### Crystals that contain carbon: density, volume per atom and band gap

Calculations with PBEsol+D3(BJ), run in GPAW, supply the density, volume per atom and band gap of the 19 crystals that contain carbon in the table. Calculations with PBEsol+D3(BJ) usually yield band gaps smaller than those found by measurement.

| crystal | structure | density (g/cm³) | volume per atom (Å³) | band gap (eV) |
|---|---|---|---|---|
| GePbC2 | P-4m2 | 8.7 | 14.471 | 0.59 |
| GeC | rock salt | 7.0 | 9.986 | 0.00 |
| SnC | P6_3mc | 7.0 | 15.555 | 1.00 |
| SnC | zinc blende | 7.0 | 15.569 | 0.90 |
| GeC | NiAs type | 6.9 | 10.227 | 0.00 |
| GeC | WC type | 6.6 | 10.694 | 0.00 |
| GeC | wurtzite | 5.9 | 11.812 | 2.28 |
| GeC | P3m1 | 5.9 | 11.816 | 1.98 |
| GeC | zinc blende | 5.9 | 11.827 | 1.51 |
| SnGeSiC | Pmn2_1 | 5.4 | 17.803 | 0.00 |
| LiGaC | half-Heusler | 4.9 | 10.033 | 0.91 |
| Si3Sn2C | P321 | 4.8 | 19.406 | 0.56 |
| Si3SnC2 | P321 | 4.4 | 14.204 | 0.81 |
| GeC | P6_3/mmc | 4.1 | 16.940 | 0.68 |
| SiC | NiAs type | 4.0 | 8.228 | 0.00 |
| Si6SnC5 | P31m | 3.9 | 12.327 | 0.63 |
| SiC | P3m1 | 3.3 | 10.235 | 1.62 |
| SiC | wurtzite | 3.3 | 10.240 | 2.09 |
| LiAlC | half-Heusler | 2.7 | 9.586 | 0.71 |

- SiC (NiAs type) has the smallest volume per atom of the set and Si3Sn2C the largest, with 8.228 Å³ and 19.406 Å³.
- Knowing the volume per atom of a crystal here tells little about its density.
- Density depends only on the mean atomic mass and the volume per atom, as their ratio. Expressing mass in u and volume in Å³, the ratio times 1.6605 gives the density in g/cm³.